## Data set of crystals of space group Fm-3m with density and minimum direct gap

Each row holds one of 11 crystals of space group Fm-3m, together with its density and minimum direct gap. The values come from LDA calculations run in Quantum ESPRESSO.

```
crystal    density (g/cm³)  minimum direct gap (eV)
BaSrHf2O6              8.3                      3.7
Ca2MgSO6               4.1                      3.3
BaSrZr2O6              5.9                      3.2
Ba2HfTiO6              7.6                      2.5
Tl2TeCl6               5.4                      2.4
Sr2RuH6                4.6                      2.2
BaSrTi2O6              5.8                      1.8
K2TaNbO6               6.0                      1.8
HfTiSn2O6              7.4                      1.7
Ba2FeI6                6.2                      0.5
Sr2FeI6                5.8                      0.4
```

No clear connection between minimum direct gap and density can be seen in these data. Of the entries, 3 contain hafnium. Their mean density is 7.8 g/cm³, while the remaining crystals average 5.5 g/cm³. The highest density in the table belongs to BaSrHf2O6, at 8.3 g/cm³, and the lowest to Ca2MgSO6, at 4.1 g/cm³.